Crystals of four elements, minimum optical phonon frequency, mean nearest-neighbour distance and maximum zone-centre phonon frequency without LO shift

Below are minimum optical phonon frequency, mean nearest-neighbour distance and maximum zone-centre phonon frequency without LO shift of 14 crystals of four elements, calculated with PBEsol using Quantum ESPRESSO 7.5.

```
crystal      structure  min. optical phonon at Γ (cm⁻¹)  mean nearest-neighbour distance (Å)  max. phonon at Γ, no LO shift (cm⁻¹)
NaLi2LaBi2       P-3m1                               66                                 2.96                                 335.4
InTlSeS            R3m                               45                                 2.81                                 225.0
Ti4PdPt3Ge4      P-43m                              105                                 2.55                                 289.9
MgZnTeSe          Pmm2                               53                                 2.54                                 284.8
Na2ScInF6        Fm-3m                             -124                                 2.28                                 513.4
GaBSbAs           P3m1                               33                                 2.26                                 712.3
LaScInN3          Imm2                               98                                 2.22                                 494.0
Ta2NbCN2         P-6m2                              123                                 2.22                                 693.9
TiNbCN          P4/mmm                              237                                 2.17                                 611.6
Sr2CaMoO6        Fm-3m                             -189                                 2.13                                 850.2
ScInBN3           P3m1                             -528                                 2.08                                 719.0
SrTi2PbO6         P4mm                              -69                                 2.03                                 764.5
Al3Ga2InN6        P3m1                               70                                 1.93                                 824.9
Mg4SiPbO8        F-43m                              123                                 1.90                                 738.5
```

A larger mean nearest-neighbour distance usually goes with a lower maximum zone-centre phonon frequency without LO shift. Compare Sr2CaMoO6 and Mg4SiPbO8: the mean nearest-neighbour distance of Sr2CaMoO6 is larger (2.13 Å against 1.90 Å), while its maximum zone-centre phonon frequency without LO shift is higher (850.2 cm⁻¹ against 738.5 cm⁻¹). NaLi2LaBi2 and MgZnTeSe also break the trend: NaLi2LaBi2 has the larger mean nearest-neighbour distance (2.96 Å against 2.54 Å), yet its maximum zone-centre phonon frequency without LO shift is higher (335.4 cm⁻¹ against 284.8 cm⁻¹). NaLi2LaBi2 tops the table in mean nearest-neighbour distance with 2.96 Å, while Mg4SiPbO8 sits at the bottom with 1.90 Å.

The table reports imaginary frequencies as negative numbers. Seeing one means the structure is not stable in this form.